SevenNet calculations with SevenNet-l3i5 give the bulk modulus, transverse speed of sound, formation energy and Poisson's ratio listed here for 7 crystals that contain silicon.

| crystal | bulk modulus (GPa) | transverse speed of sound (km/s) | formation energy (eV/atom) | Poisson's ratio |
|---|---|---|---|---|
| ZrSi2Ge2C (Imm2) | 75.3 | 1.42 | -0.016 | 0.442 |
| SiSn3O8 (C2) | 104.9 | 2.81 | -1.754 | 0.324 |
| ZrTiSi3Ge (C2) | 112.5 | 3.48 | -0.510 | 0.265 |
| TiSiN2O (Cc) | 116.3 | 3.92 | -1.747 | 0.337 |
| SiGePb2O8 (Cmm2) | 131.5 | 2.87 | -1.349 | 0.293 |
| ZnSiO3 (R3c) | 229.6 | 4.80 | -1.991 | 0.272 |
| Ru2SiGe (Heusler) | 248.1 | 1.81 | -0.412 | 0.440 |

Crystals with a higher formation energy mostly have a lower transverse speed of sound. An exception: ZrTiSi3Ge has a higher formation energy than SiSn3O8 (-0.510 eV/atom against -1.754 eV/atom), while its transverse speed of sound is higher (3.48 km/s against 2.81 km/s). Among the 4 crystals that contain oxygen, the mean formation energy is -1.710 eV/atom. Among the others it is -0.313 eV/atom.